### Computed Poisson's ratio and band gap for crystals that contain oxygen

This brief covers 10 crystals that contain oxygen. Their Poisson's ratio and band gap, as listed in the table, were calculated with PBEsol in Quantum ESPRESSO 7.5.

```json
[
  {"crystal": "AlInO3", "structure": "cubic perovskite", "Poisson's ratio": 0.302, "band gap (eV)": 0.0},
  {"crystal": "Zn3CdO4", "structure": "P-43m", "Poisson's ratio": 0.396, "band gap (eV)": 0.2},
  {"crystal": "CaZn3O4", "structure": "R-3m", "Poisson's ratio": 0.342, "band gap (eV)": 1.6},
  {"crystal": "NaIO4", "structure": "I4_1/a", "Poisson's ratio": 0.281, "band gap (eV)": 1.9},
  {"crystal": "BaO", "structure": "P6_3/mmc", "Poisson's ratio": 0.387, "band gap (eV)": 2.2},
  {"crystal": "Y2ScAlO6", "structure": "R-3", "Poisson's ratio": 0.282, "band gap (eV)": 4.4},
  {"crystal": "CaMgC2O6", "structure": "R-3", "Poisson's ratio": 0.295, "band gap (eV)": 5.1},
  {"crystal": "SiO2", "structure": "I-42d", "Poisson's ratio": 0.056, "band gap (eV)": 5.8},
  {"crystal": "BNO4", "structure": "I-4", "Poisson's ratio": 0.181, "band gap (eV)": 6.5},
  {"crystal": "CO2", "structure": "P4_32_12", "Poisson's ratio": 0.112, "band gap (eV)": 6.5}
]
```

- Among the crystals listed, Zn3CdO4 has the highest Poisson's ratio (0.396) and SiO2 the lowest (0.056).
- Crystals with a larger band gap tend to have a lower Poisson's ratio.
- BaO and AlInO3 run against this tendency. The band gap of BaO is larger (2.2 eV against 0.0 eV), yet its Poisson's ratio is higher (0.387 against 0.302).